**Results for sheets that contain phosphorus: minimum direct gap and mean nearest-neighbour distance**

This table collects our r2SCAN+D3(BJ) results for the minimum direct gap and mean nearest-neighbour distance of 8 sheets that contain phosphorus. We run all calculations in VASP.

```
crystal            form  minimum direct gap (eV)  mean nearest-neighbour distance (Å)
B4PN3      single layer                     3.93                               1.5093
Pd3P2S8        2 layers                     2.00                               2.0989
SiP            2 layers                     1.82                               2.2567
GeP            2 layers                     1.51                               2.3354
ZrTiP2Cl2      3 layers                     0.85                               2.4803
TiPBr      single layer                     1.62                               2.4948
AgBiPCl    single layer                     1.03                               2.6235
AsPTe3         2 layers                     0.71                               2.6438
```

Sorting the rows by mean nearest-neighbour distance shows that the minimum direct gap mostly drops along the way, so a larger mean nearest-neighbour distance tends to mean a smaller minimum direct gap. TiPBr and GeP go against this tendency: TiPBr has the larger mean nearest-neighbour distance (2.4948 Å against 2.3354 Å), yet its minimum direct gap is larger, 1.62 eV against 1.51 eV. B4PN3 gives the smallest mean nearest-neighbour distance we find in this table, 1.5093 Å, while AsPTe3 gives the largest mean nearest-neighbour distance, 2.6438 Å.